Listed below are 14 zinc-doped crystals together with their change in volume per atom, substitution energy and distance to the site's neighbours. Each value is the result of a MACE-MPA-0 calculation performed in MACE 0.3.16.

| crystal | crystal structure | defect | change in volume (%) | substitution energy (eV) | mean distance to neighbours (Å) |
|---|---|---|---|---|---|
| La3Co4Sn13 | Pm-3n | Zn-doped, cell of 40 atoms | −0.6 | 0.19 | 3.254 |
| Zr10Al3Sb3 | P-62m | Zn-doped, cell of 32 atoms | 0.0 | 0.53 | 3.051 |
| Ti6AlInC2 | P4/mmm | Zn-doped, cell of 40 atoms | −0.3 | 0.72 | 2.899 |
| NiCuPd4Sn2 | Pmmm | Zn-doped, cell of 32 atoms | 1.1 | −0.04 | 2.792 |
| Pd | fcc | Zn-doped, cell of 27 atoms | −0.5 | −1.45 | 2.769 |
| PtIr3 | Cmmm | Zn-doped, cell of 32 atoms | −0.2 | −0.60 | 2.725 |
| Li3P | P6_3/mmc | Zn-doped, +2% biaxial strain in the (0001) plane, cell of 72 atoms | 0.1 | 0.37 | 2.684 |
| AlCo2Si2 | P-3m1 | Zn-doped, cell of 45 atoms | 0.3 | 0.87 | 2.427 |
| MgHgS2 | P-4m2 | Zn-doped, cell of 32 atoms | −1.9 | −1.29 | 2.392 |
| Al2GaP3 | Cm | Zn-doped, cell of 24 atoms | 0.5 | 0.81 | 2.388 |
| CoWP | Pnma | Zn-doped, cell of 24 atoms | 1.6 | 2.24 | 2.383 |
| AlGa3In4N8 | P3m1 | Zn-doped, cell of 48 atoms | −1.1 | 0.17 | 2.053 |
| Ge3N4 | P6_3/m | Zn-doped, cell of 42 atoms | 1.7 | 2.10 | 1.972 |
| B4AsN3 | Pmm2 | Zn-doped, cell of 32 atoms | 4.7 | 1.85 | 1.921 |

At the two ends of the range in change in volume per atom are Zn-doped MgHgS2, with −1.9 %, and Zn-doped B4AsN3, with 4.7 %. As a rule, the crystals whose change in volume per atom is larger are also those whose substitution energy is higher. The tendency is not without exceptions. The tendency does not hold for Zn-doped NiCuPd4Sn2 and Zn-doped Ti6AlInC2: with 1.1 % the change in volume per atom of Zn-doped NiCuPd4Sn2 is larger than the −0.3 % of Zn-doped Ti6AlInC2, while the substitution energy of Zn-doped NiCuPd4Sn2, −0.04 eV, is lower than that of Zn-doped Ti6AlInC2, 0.72 eV. For the 3 crystals that contain nitrogen, the change in volume per atom averages 1.8 %. The corresponding figure for the other crystals is 0.0 %.

The defects are neutral, and each energy is referenced to the pure elements as the source or sink of the exchanged atoms.